Table of volume per atom, net spin moment per atom and formation energy for crystals that contain vanadium

Calculations with PBE in VASP 6.6.1 gave the volume per atom, net spin moment per atom and formation energy of 14 crystals that contain vanadium shown in the table.

```
crystal              volume per atom (Å³)  net moment per atom (μB)  formation energy (eV/atom)
VWSb2 (P-3m1)                       21.37                       0.2                       0.333
V5Bi4Sb5 (P4/n)                     21.81                       0.0                       0.146
Hf6V7Ni (P6_3/mmc)                  17.33                       0.0                       0.072
V2Ru3Sb4 (P6_3/mmc)                 18.90                       0.4                       0.059
VSi6C7 (R3m)                        10.70                       0.1                      -0.094
Ti8V2CuSn6 (P-31m)                  18.24                       0.1                      -0.256
V2Mo3SiGe2 (Ibam)                   14.48                       0.0                      -0.309
V2NiB (I-4)                         10.69                       0.0                      -0.374
VPt3 (Cu3Au type)                   15.02                       0.3                      -0.446
LuV4Fe2Si6 (Immm)                   13.90                       0.0                      -0.459
Nb2VRu5B2 (P4/mbm)                  12.95                       0.0                      -0.474
V2MnB2 (Pnnm)                        9.42                       0.0                      -0.678
Zr2V3N5 (R-3m)                      10.09                       0.0                      -1.214
TiVO4 (Imm2)                        11.40                       0.2                      -2.682
```

The largest value of volume per atom belongs to V5Bi4Sb5 (21.81 Å³), the smallest to V2MnB2 (9.42 Å³). A larger volume per atom mostly goes with a higher formation energy. One exception: volume per atom is 15.02 Å³ for VPt3 and 10.70 Å³ for VSi6C7, while formation energy is -0.446 eV/atom for VPt3 and -0.094 eV/atom for VSi6C7, so the formation energy of VPt3 is lower despite its larger volume per atom. Mean volume per atom: 20.69 Å³ for the 3 crystals that contain antimony, 13.11 Å³ for the rest.